Band gaps of crystals of space group R3m

For 8 crystals of space group R3m, the table gives the band gaps as calculated with LDA in Elk. All structures come from a prior relaxation with PBE+D3(BJ). Unlike the other values, the mean atomic mass follows directly from the formula. Band gaps calculated with LDA are usually smaller than measured ones.

| crystal | band gap (eV) | mean atomic mass (u) |
|---|---|---|
| NbSbI | 0.00 | 113.86 |
| WSeS | 0.77 | 98.29 |
| Ga2TeSe | 0.18 | 86.50 |
| BiSbS3 | 0.28 | 85.38 |
| NbSbCl | 0.00 | 83.37 |
| WS2 | 0.83 | 82.65 |
| WO2 | 1.02 | 71.95 |
| Nb3MoS8 | 0.00 | 52.60 |

Sorting by mean atomic mass does not bring the band gap values into any clear order. A mean band gap of 0.87 eV holds for the 3 crystals that contain tungsten, against 0.09 eV for the remaining ones.